The table lists the change in volume per atom and distance to the site's neighbours of 14 point defects in crystals that contain bismuth, calculated with PBEsol in GPAW.

```
crystal	crystal structure	defect	change in volume (%)	mean distance to neighbours (Å)
Li3Bi	Fm-3m	8.33% In	8.645	3.0695
LuNiBi	half-Heusler	12.5% Au	2.625	2.8533
Y2NiPdBi2	R3m	Cu-doped, cell of 24 atoms	0.836	2.8401
ZnSnBi2O6	R3	As-doped, cell of 40 atoms	0.710	2.2992
CuBiTeO	P4/nmm	Pt-doped, cell of 32 atoms	0.551	2.7297
LiBi	P4/mmm	6.25% Zn	0.005	3.1948
Li6BiSb	R-3m	Ge-doped, −0.5% biaxial strain in the (0001) plane, cell of 32 atoms	-0.557	2.7292
Na3Bi	Fm-3m	Sb-doped, cell of 32 atoms	-0.750	3.2491
Lu2AgIrBi2	R3m	Pt-doped, cell of 24 atoms	-0.797	2.8613
YPtBi	half-Heusler	Co-doped, cell of 24 atoms	-1.328	2.7890
InBi	P4/nmm	12.5% Sn	-1.773	3.1444
GaCu2Bi	P-6m2	Ge-doped, cell of 32 atoms	-2.203	2.4803
NaBiTe2	R3m	12.5% Mg	-3.002	2.8093
Bi3SbTe4Se2	Cm	25% As	-5.099	2.8337
```

The distance to the site's neighbours ranges from 2.2992 Å for As-doped ZnSnBi2O6 to 3.2491 Å for Sb-doped Na3Bi. Knowing the change in volume per atom of a crystal in this table tells little about its distance to the site's neighbours.